### Results for niobium vacancies in crystals that contain carbon: maximum shift of a host atom and outward shift of the neighbours

For 11 niobium vacancies in crystals that contain carbon, the table gives the maximum shift of a host atom and outward shift of the neighbours calculated with SevenNet-0 in SevenNet.

| crystal | crystal structure | defect | max. shift of a host atom (Å) | mean outward shift of neighbours (Å) |
|---|---|---|---|---|
| TaNb3C4 | Pm-3m | Nb vacancy, cell of 31 atoms | 0.044 | 0.02 |
| Ta2NbC3 | I4/mmm | Nb vacancy, cell of 29 atoms | 0.060 | 0.03 |
| TaNbC | P2/m | Nb vacancy, cell of 23 atoms | 0.075 | 0.05 |
| Ta2Nb4C3 | C2/m | Nb vacancy (site 2 of 2), cell of 26 atoms | 0.073 | 0.05 |
| HfNbC2 | P4/mmm | Nb vacancy, cell of 31 atoms | 0.095 | 0.08 |
| ZrNbCN | P4/mmm | Nb vacancy, cell of 31 atoms | 0.099 | 0.09 |
| Nb2CN | Imm2 | Nb vacancy, cell of 31 atoms | 0.205 | 0.09 |
| TaNbC2 | Pmm2 | Nb vacancy, cell of 31 atoms | 0.195 | 0.10 |
| Ta4Nb2CN5 | Pm | Nb vacancy (6-fold site), cell of 23 atoms | 0.166 | 0.10 |
| HfNbCN | P3m1 | Nb vacancy, cell of 35 atoms | 0.122 | 0.10 |
| NbC | zinc blende | Nb vacancy, cell of 31 atoms | 0.322 | 0.32 |

Maximum shift of a host atom ranges from 0.044 Å for the Nb vacancy in TaNb3C4 to 0.322 Å for the Nb vacancy in NbC. Where the maximum shift of a host atom is larger, the outward shift of the neighbours tends to be larger too. Against the tendency, the Nb vacancy in Nb2CN has a larger maximum shift of a host atom than the Nb vacancy in HfNbCN (0.205 Å against 0.122 Å) and still an outward shift of the neighbours that is smaller, 0.09 Å against 0.10 Å.